# Calculated densities of states near the Fermi level for crystals of two elements

For 9 crystals of two elements, the densities of states near the Fermi level were calculated with r2SCAN+rVV10 using VASP 6.6.1, and the results are collected in the table below. Each structure had already been relaxed with PBE, and these calculations were performed on the resulting geometries. Unlike the other columns, the mean atomic mass is taken from the formula rather than from the calculations.

```
crystal           DOS within 0.2 eV of the Fermi level (states/eV per atom)  mean atomic mass (u)
WSi2 (I4/mmm)                                                           0.1                  80.0
SnPb3 (R3m)                                                             0.2                 185.1
Ag2Au5 (R-3m)                                                           0.3                 171.5
NiB (Cmcm)                                                              0.3                  34.8
BP (WC type)                                                            0.3                  20.9
BP (rock salt)                                                          0.4                  20.9
Fe2As (P4/nmm)                                                          0.7                  62.2
ZrRh (CsCl type)                                                        0.9                  97.1
TaNb3 (Fm-3m)                                                           1.4                 114.9
```

The highest density of states near the Fermi level in the table belongs to TaNb3 (1.4 states/eV per atom). The lowest density of states near the Fermi level belongs to WSi2 (0.1 states/eV per atom). Within this set, knowing the mean atomic mass of a crystal says little about its density of states near the Fermi level.